# Minimum direct gap, electron affinity and ionisation energy of films that contain silicon, a worked exercise

We begin with a table of 15 films that contain silicon, giving the minimum direct gap, electron affinity and ionisation energy of each as calculated with PBE0@PBE in the program GPAW 26.7.0. The crystal structures had been relaxed beforehand with PBE.

```
crystal,crystal structure,film,minimum direct gap (eV),electron affinity (eV),ionisation energy (eV)
SiCO4(010),Cc,3.9 Å,8.8,1.3,10.00
SiGeO4(100),Cmmm,6.1 Å,5.5,4.5,10.00
ZrSiO4(110),I4_1/amd,9.4 Å,7.1,2.4,9.48
Si5S2O8(0001),–,"9 Å, S at the surface",4.9,3.5,8.37
SiGeN2O(100),P2_1,19.3 Å,5.3,3.0,8.14
Si5Se2O8(0001),–,"9 Å, Se at the surface",4.3,3.3,7.57
SiSe2(110),I-42d,6.0 Å,3.5,3.7,7.19
Si3N4(0001),P6_3/m,4.4 Å,3.5,3.8,7.14
Si2GeN4(010),P2_1/m,7.5 Å,2.9,4.1,7.09
ZnSiN2(11-20),R3m,6.2 Å,3.5,3.6,7.03
LiSi2N3(110),–,"9 Å, Li at the surface",5.9,1.1,6.81
SiSnC2(11-20),P3m1,8.4 Å,1.7,4.0,5.68
Si5Ge(11-20),P3m1,"5.9 Å, H-capped",2.8,2.8,5.57
Si3Ge(11-20),P3m1,"7.8 Å, H-capped",3.4,2.6,5.54
SiGe(10-10),wurtzite,"10.3 Å, H-capped",2.1,3.0,5.10
```

The 6 crystals that contain oxygen have a mean ionisation energy of 8.93 eV, while the others average 6.35 eV. As a general tendency, where the minimum direct gap is larger, the ionisation energy is higher too. This does not hold for every pair. Although the minimum direct gap of LiSi2N3(110) (5.9 eV) is larger than that of Si5Se2O8(0001) (4.3 eV), the ionisation energy of LiSi2N3(110) is lower: 6.81 eV against 7.57 eV.